## A look at crystals that contain titanium through their formation energy and net spin moment per atom

The table below lists the formation energy and net spin moment per atom of 12 crystals that contain titanium, all calculated with PBEsol in VASP 6.6.1.

```
crystal              formation energy (eV/atom)  net moment per atom (μB)
La3TiAl2O9 (P4/mmm)                     −3.3880                       0.0
LaEuTi2O6 (P4/mmm)                      −3.3370                       0.7
ScTiAl2O6 (R3)                          −3.1369                       0.1
La2TiCoO6 (Fm-3m)                       −2.9094                       0.1
TiNb2VO8 (C222)                         −2.7372                       0.2
TiAl2GaO6 (R3)                          −2.7225                       0.1
HfTiTaRuO8 (P-1)                        −2.6662                       0.1
TiCoBi2O6 (Fm-3m)                       −1.6099                       0.1
Ti2Co (I4/mmm)                          −0.3108                       0.1
Ti2CoCu (P4/mmm)                        −0.2240                       0.1
Ti3Fe3Sn2 (P-6m2)                       −0.1364                       0.6
BaTiCuH6 (F-43m)                        −0.0357                       0.1
```

- Of all the crystals in the table, BaTiCuH6 has the highest formation energy, at −0.0357 eV/atom, and La3TiAl2O9 has the lowest, at −3.3880 eV/atom.
- Knowing the net spin moment per atom of a crystal here tells us little about its formation energy.
- The 8 crystals that contain oxygen have a mean formation energy of −2.8134 eV/atom, while the rest average −0.1767 eV/atom.